## Calculated ionisation energy and band gap of single layers

The ionisation energy and band gap of the 8 single layers in the following table are calculated values, obtained with r2SCAN+D4 as implemented in VASP. The calculations start from structures that had already been relaxed with PBEsol.

| crystal | ionisation energy (eV) | band gap (eV) |
|---|---|---|
| BePO3 | 6.92 | 3.84 |
| InSe | 6.28 | 2.19 |
| AlBN2 | 5.45 | 3.78 |
| GaSe | 6.12 | 2.61 |
| Sb2S3 | 5.50 | 1.42 |
| BePS3 | 6.27 | 2.48 |
| AlB3N4 | 5.81 | 4.63 |
| BiSbTeSe2 | 5.73 | 1.13 |

Of all the crystals in the table, AlB3N4 shows the largest band gap (4.63 eV) and BiSbTeSe2 the smallest (1.13 eV). The values give no clear sign that the band gap depends on the ionisation energy here. AlBN2 and Sb2S3 have nearly the same ionisation energy, 5.45 eV and 5.50 eV, but clearly different values of the band gap, 3.78 eV and 1.42 eV.